# Results for crystals that contain gallium: band gap, Debye temperature and density of states near the Fermi level

For 11 crystals that contain gallium, the band gap, Debye temperature and density of states near the Fermi level were calculated with PBEsol in VASP 6.6.1. The values are collected in the following table.

```
crystal	structure	band gap (eV)	elastic Debye temperature (K)	DOS within 0.2 eV of the Fermi level (states/eV per atom)
LiGa2Ni	Heusler	0.0	400.67	0.24
AlGaNiPd	P4mm	0.0	358.65	0.37
GaIn2P3	P-3m1	0.0	321.17	0.49
Ga2InSb2As	I-4m2	0.0	239.84	0.39
BaMgGa3	I-4m2	0.0	288.38	0.36
GaAu3	Cu3Au type	0.0	113.09	0.37
TiGaFeCo	F-43m	0.0	566.28	0.19
Cr3GaN	Pm-3m	0.0	614.99	1.00
Ga2Pt	antifluorite	0.0	190.64	0.39
Ga3As2N	P3m1	0.0	330.28	0.10
GaPt7	Fm-3m	0.0	259.56	1.13
```

The Debye temperature ranges from 113.09 K for GaAu3 to 614.99 K for Cr3GaN. Within this set, the density of states near the Fermi level does not follow the Debye temperature in any clear way.